This table collects calculated values for 8 crystals that contain gallium. The properties shown are mean nearest-neighbour distance, density and minimum direct gap, and every value comes from rVV10 calculations in Quantum ESPRESSO 7.5.

| crystal | mean nearest-neighbour distance (Å) | density (g/cm³) | minimum direct gap (eV) |
|---|---|---|---|
| GaN (P-6m2) | 1.8715 | 4.89 | 1.4 |
| GaCuO2 (P6_3/mmc) | 1.9178 | 5.93 | 1.4 |
| AlGa2N3 (P3m1) | 1.9429 | 4.98 | 2.0 |
| Al2GaInN4 (P-42m) | 1.9682 | 4.97 | 1.6 |
| GaAsP2S6 (R3) | 2.2201 | 2.85 | 1.2 |
| GaAsP2Se6 (R3) | 2.3901 | 4.32 | 0.8 |
| AlGa2As3 (P3m1) | 2.4980 | 4.49 | 0.3 |
| GaAsP2Te6 (R3) | 2.6091 | 5.18 | 0.5 |

As a rule, crystals with a larger mean nearest-neighbour distance have a smaller minimum direct gap, though the rule does not hold in every case. We can see an exception when we compare AlGa2N3 with GaN. AlGa2N3 has the larger mean nearest-neighbour distance (1.9429 Å against 1.8715 Å), and yet its minimum direct gap of 2.0 eV is larger than the 1.4 eV of GaN. Of all the crystals in the table, GaAsP2Te6 has the largest mean nearest-neighbour distance, at 2.6091 Å, and GaN has the smallest mean nearest-neighbour distance, at 1.8715 Å.